## Change in volume per atom, density of states near the Fermi level and distance to the site's neighbours of point defects in crystals that contain silicon

This table holds 7 point defects in crystals that contain silicon. Each row gives the change in volume per atom, density of states near the Fermi level and distance to the site's neighbours, calculated with r2SCAN in VASP.

```
crystal     crystal structure                      defect  change in volume (%)  DOS within 0.4 eV of the Fermi level (states/eV per atom)  mean distance to neighbours (Å)
FeSi                CsCl type  As-doped, cell of 32 atoms                   1.6                                                      0.608                           2.3923
AlCo2Si2                P-3m1  Mn-doped, cell of 30 atoms                   0.6                                                      0.428                           2.4563
Si7Ge                    R-3m  As-doped, cell of 32 atoms                   0.6                                                      0.416                           2.5417
ZrCuSiAs               P4/nmm   P-doped, cell of 32 atoms                  -0.7                                                      0.166                           2.5764
W4Si5Ge3                 Amm2                      20% Al                   1.2                                                      0.242                           2.6713
HfSi2                    Cmcm                    12.5% Ga                   1.0                                                      0.164                           2.7069
ZrTiPd2Si4                 Pm                      25% Ge                   2.6                                                      0.413                           2.7418
```

ZrTiPd2Si4 with 25% Ge has the largest distance to the site's neighbours in the table, at 2.7418 Å. As-doped FeSi has the smallest, at 2.3923 Å. The density of states near the Fermi level and the distance to the site's neighbours tend to move in opposite directions. A higher density of states near the Fermi level usually goes with a smaller distance to the site's neighbours. An exception is ZrTiPd2Si4 with 25% Ge against P-doped ZrCuSiAs. Its density of states near the Fermi level is higher (0.413 states/eV per atom against 0.166 states/eV per atom), yet its distance to the site's neighbours is larger (2.7418 Å against 2.5764 Å).